Calculations with PET-MAD-S 1.6 in UPET 0.3.1 give the volume per atom, lattice parameter b and lattice parameter c of the 7 crystals of space group Fmm2 that contain fluorine collected in the table.

```
crystal     volume per atom (Å³)  b (Å)  c (Å)
Cs2PtH3F3                 19.566   9.27   8.90
LuYCl3F3                  26.534  10.49   9.54
Cs2PtCl3F3                26.012  10.49   9.76
Cs2PtBr3F3                28.828  10.83  10.27
Cd3BrCl3F2                27.890  11.09  10.74
Cd3Br3ClF2                29.263  10.97  11.37
Cs2PtI3F3                 33.871  11.28  11.64
```

Of all the crystals listed, Cs2PtI3F3 has the largest lattice parameter b (11.28 Å) and Cs2PtH3F3 the smallest (9.27 Å). By and large, lattice parameter c and lattice parameter b rise together in this table, with a larger lattice parameter c usually meaning a larger lattice parameter b. The tendency has exceptions. One is Cd3Br3ClF2, which has a larger lattice parameter c than Cd3BrCl3F2 (11.37 Å against 10.74 Å) but a lattice parameter b of 10.97 Å, smaller than the 11.09 Å of Cd3BrCl3F2. The mean lattice parameter b is 10.96 Å for the 3 crystals that contain bromine and 10.38 Å for the rest of the table.